Results for aluminium vacancies in crystals that contain antimony: outward shift of the neighbours and maximum shift of a host atom

Listed below are 14 aluminium vacancies in crystals that contain antimony with their outward shift of the neighbours and maximum shift of a host atom. All values were calculated with PET-OMat-S in UPET.

| crystal | crystal structure | defect | mean outward shift of neighbours (Å) | max. shift of a host atom (Å) |
|---|---|---|---|---|
| Al3In2SbAs4 | Cm | Al vacancy (site 1 of 3), cell of 29 atoms | -0.496 | 2.18 |
| Al3In3SbAs5 | P3m1 | Al vacancy (next to 1 As and 3 Sb), cell of 35 atoms | -0.321 | 0.40 |
| Al3Ga2Sb4P | R3m | Al vacancy (next to 4 Sb), cell of 29 atoms | -0.314 | 0.36 |
| Al4SbAsP2 | P-42m | Al vacancy, cell of 31 atoms | -0.304 | 0.94 |
| Al6Sb2As3P | Cm | Al vacancy (site 2 of 6), cell of 35 atoms | -0.287 | 0.73 |
| Al2GaSb3 | Cm | Al vacancy (site 1 of 3), cell of 35 atoms | -0.277 | 0.30 |
| AlB3Sb2P2 | Cmm2 | Al vacancy, cell of 31 atoms | -0.264 | 0.40 |
| AlSb | zinc blende | Al vacancy, cell of 31 atoms | -0.259 | 0.26 |
| Al2Ga2SbAs3 | R3m | Al vacancy (next to 1 As and 3 Sb), cell of 31 atoms | -0.258 | 0.27 |
| AlGa2Sb3 | P3m1 | Al vacancy (site 1 of 2), cell of 35 atoms | -0.239 | 0.28 |
| AlGa2Sb2As | P3m1 | Al vacancy, cell of 23 atoms | -0.202 | 0.29 |
| Al2SbAs | C222 | Al vacancy (site 1 of 2), cell of 23 atoms | -0.180 | 0.50 |
| Al2Ga3SbAs4 | R3m | Al vacancy (next to 4 As), cell of 29 atoms | -0.112 | 0.21 |
| Ti2AlNi2Sb | R3m | Al vacancy, cell of 23 atoms | 0.061 | 0.07 |

Where the outward shift of the neighbours is larger, the maximum shift of a host atom is mostly smaller. Against this tendency, the Al vacancy in Al2SbAs has a larger outward shift of the neighbours than the Al vacancy in Al2GaSb3 (-0.180 Å against -0.277 Å) and still a larger maximum shift of a host atom (0.50 Å against 0.30 Å). Likewise, the Al vacancy in AlGa2Sb2As does not follow the tendency when set beside the Al vacancy in AlSb. At -0.202 Å, its outward shift of the neighbours is larger than the -0.259 Å of the Al vacancy in AlSb, while its maximum shift of a host atom (0.29 Å) is larger than that of the Al vacancy in AlSb (0.26 Å).